# Table of band gap and minimum optical phonon frequency for crystals that contain zinc

The table lists the band gap and minimum optical phonon frequency of 8 crystals that contain zinc, as calculated with PBE in VASP.

| crystal | structure | band gap (eV) | min. optical phonon at Γ (cm⁻¹) |
|---|---|---|---|
| Mg2ZnN2 | P-3m1 | 0.6 | 70.3 |
| CaZnO2 | P-6m2 | 0.7 | -142.1 |
| Mg2ZnAsP | P3m1 | 0.6 | 110.3 |
| Na3YZnSe4 | P-43m | 1.4 | 18.1 |
| ZnSiAs2 | I-42d | 0.9 | 73.2 |
| ZnIn | WC type | 0.0 | 73.1 |
| MgZnPI | P3m1 | 0.8 | 55.5 |
| ZnS2 | Pa-3 | 1.4 | 74.0 |

A similar minimum optical phonon frequency, 73.2 cm⁻¹ for ZnSiAs2 and 73.1 cm⁻¹ for ZnIn, is accompanied by a clearly different band gap: 0.9 eV and 0.0 eV respectively. No clear relation between the minimum optical phonon frequency and the band gap is seen in this table. As is customary, imaginary phonon frequencies are reported here with a negative sign. A structure for which they appear is not stable in the form considered.